The table below collects the minimum direct gap and ionisation energy for 11 films with (001) faces that contain oxygen. Every value comes from an r2SCAN calculation carried out in VASP 6.6.1. Structural relaxation was done in a separate, earlier step with PBEsol, and the values here were computed on the resulting structures.

```
crystal           crystal structure                    film  minimum direct gap (eV)  ionisation energy (eV)
Mg3Zn2O5(001)                  Immm                   7.5 Å                    1.436                    4.22
Ca3Mo3S4O8(001)                   –   8 Å, S at the surface                    1.898                    6.78
SiO2(001)                  P4_32_12                   8.8 Å                    4.184                    8.45
AgAsO2(001)                      C2                   6.3 Å                    2.763                    5.23
ZrO2(001)                    rutile                   4.8 Å                    3.022                    4.87
SnO2(001)                    rutile                   8.0 Å                    1.008                    6.72
TeO2(001)                  P4_12_12                   9.3 Å                    2.901                    5.44
TiGeO4(001)                 P-42_1m                  11.8 Å                    2.060                    6.17
HfO2(001)                  I4_1/amd                   5.2 Å                    4.551                    6.13
Ca3Mo3Se4O8(001)                  –  8 Å, Se at the surface                    1.162                    6.00
CaTiO3(001)                    Pnma                  10.7 Å                    3.190                    6.44
```

Among the crystals listed, the highest ionisation energy belongs to SiO2(001) (8.45 eV) and the lowest ionisation energy to Mg3Zn2O5(001) (4.22 eV). There is no evident connection between the ionisation energy and the minimum direct gap of the crystals listed here. Although the ionisation energy of TiGeO4(001) is close to that of HfO2(001), at 6.17 eV compared with 6.13 eV, the two crystals have clearly different minimum direct gaps, 2.060 eV for TiGeO4(001) and 4.551 eV for HfO2(001).